This report covers 11 point defects in crystals that contain nitrogen. Their outward shift of the neighbours, maximum shift of a host atom and defect formation energy were obtained from MACE-MPA-0 calculations carried out with MACE.

```
crystal     crystal structure                                                                                         defect  mean outward shift of neighbours (Å)  max. shift of a host atom (Å)  defect formation energy (eV)
Y8C3N                    R-3m                                                              N-on-C antisite, cell of 24 atoms                                −0.016                           0.03                        −2.356
SiGe4SnN8                 I-4                                                            Si-on-Ge antisite, cell of 28 atoms                                −0.101                           0.12                        −2.214
Zr3Hf3CN5                P2/m                                              Hf-on-Zr antisite (next to 6 N), cell of 24 atoms                                −0.049                           0.05                        −0.151
Ta2N                    P-31m                                                      N vacancy (site 2 of 2), cell of 26 atoms                                −0.011                           0.02                         0.512
TiTaNb2N4                P3m1  N vacancy (next to 3 Ta and 3 Ti), +1.5% biaxial strain in the (0001) plane, cell of 31 atoms                                 0.012                           0.12                         2.034
ZrTiN2                   R-3m                                                                   Zr vacancy, cell of 31 atoms                                 0.048                           0.10                         3.173
Ga6AsN5                  P3m1                                                      N vacancy (site 4 of 5), cell of 35 atoms                                −0.104                           0.14                         3.446
Al3GaAs2N2                R3m                                              As-on-Al antisite (site 3 of 3), cell of 32 atoms                                 0.283                           0.28                         3.582
GaInN2                  P-4m2                                                                   In vacancy, cell of 31 atoms                                 0.058                           0.21                         4.997
AlGa5N6                  P31m                                                     Ga vacancy (site 2 of 2), cell of 35 atoms                                 0.199                           0.21                         6.264
ScGaN2                   P3m1                                                                   Sc vacancy, cell of 35 atoms                                 0.177                           0.46                         6.470
```

Sorted from the largest outward shift of the neighbours to the smallest outward shift of the neighbours, the list starts with the As-on-Al antisite in Al3GaAs2N2 at 0.283 Å and ends with the N vacancy in Ga6AsN5 at −0.104 Å. A higher defect formation energy is usually found in the crystals with a larger outward shift of the neighbours, although not in every case. Compare the N-on-C antisite in Y8C3N with the N vacancy in Ga6AsN5. Although the N-on-C antisite in Y8C3N has a larger outward shift of the neighbours (−0.016 Å versus −0.104 Å), its defect formation energy is lower (−2.356 eV versus 3.446 eV). Each defect is neutral, and its energy is counted for atoms exchanged with the pure elements.